For 21 crystals of three elements I ran r2SCAN calculations in VASP 6.6.1. The table gives the resulting density and mean nearest-neighbour distance. The mean atomic mass column comes straight from the formula.

```
crystal       structure  density (g/cm³)  mean atomic mass (u)  mean nearest-neighbour distance (Å)
In2B3As5           Imm2            5.651                 63.67                                2.212
Nb12Bi3Sb          Fm-3           10.199                116.47                                2.732
MgScB4             Immm            3.161                 18.75                                2.017
KAgO       half-Heusler            4.965                 54.32                                2.606
HfTiTe4           P-4m2            7.070                122.79                                2.845
Cd2TeSe           F-43m            5.595                107.85                                2.715
NaAsTe2          P4/mbm            5.070                 88.28                                2.928
TaNb5N6           P-62m            9.474                 60.79                                2.203
AlB2N3            I-4m2            3.438                 15.10                                1.649
In2Ag9Sn          P-3m1            9.847                109.93                                2.955
CuAg2Sn         Heusler            9.452                 99.50                                2.832
SrAg4Sb2           R-3m            7.671                108.95                                2.896
TiTaSi           P3_212            8.946                 85.63                                2.709
MgHgTe2           P-4m2            5.760                120.02                                2.809
ZnNi2C          Heusler            8.172                 48.69                                2.342
LiNi2Si         Heusler            6.109                 38.10                                2.378
CaCd2As2          P-3m1            5.673                 82.95                                2.782
LuYN2             P-3m1            8.634                 72.97                                2.409
CoPd3Si8           Pmmm            5.590                 50.24                                2.378
MgZn2S3              Cc            3.387                 41.87                                2.350
TiNbSi2            Pmmm            5.411                 49.24                                2.593
```

The mean nearest-neighbour distance ranges from 1.649 Å for AlB2N3 to 2.955 Å for In2Ag9Sn. The mean atomic mass and the mean nearest-neighbour distance tend to rise together in this table. Nb12Bi3Sb and NaAsTe2 go against this. Nb12Bi3Sb has the higher mean atomic mass (116.47 u against 88.28 u), yet its mean nearest-neighbour distance is smaller: 2.732 Å against 2.928 Å.